For 12 crystals that contain iron, the net spin moments per atom were calculated with PBE using CP2K, and the results are collected in the following table. The crystal structures used here had been relaxed beforehand with PBEsol. The mean atomic mass given in the table is not a calculated result but follows directly from the chemical formula.

| crystal | net moment per atom (μB) | mean atomic mass (u) |
|---|---|---|
| FeW (CsCl type) | 0.9 | 119.84 |
| TaFe (Cmmm) | 0.0 | 118.40 |
| TlFe2 (Cmmm) | 0.0 | 105.36 |
| CeFeSi (P4/nmm) | 0.4 | 74.68 |
| NbMnFe4 (P6_3mc) | 1.5 | 61.87 |
| FeCo (Cmmm) | 2.2 | 57.39 |
| Fe3PtB4 (Imm2) | 0.5 | 50.73 |
| LiFeAs (P4/nmm) | 0.0 | 45.90 |
| Fe5NiC2 (C2) | 1.2 | 45.24 |
| AlFe2BiO6 (C2/m) | 0.5 | 44.36 |
| Sr3MgFe2O6 (P4/mmm) | 0.5 | 41.24 |
| FeB (Cmcm) | 0.7 | 33.33 |

No clear relation between the mean atomic mass and the net spin moment per atom is apparent in this table. Comparing LiFeAs with Fe5NiC2 is instructive here: their mean atomic mass differs only slightly, 45.90 u against 45.24 u, while their net spin moment per atom is clearly different, 0.0 μB against 1.2 μB.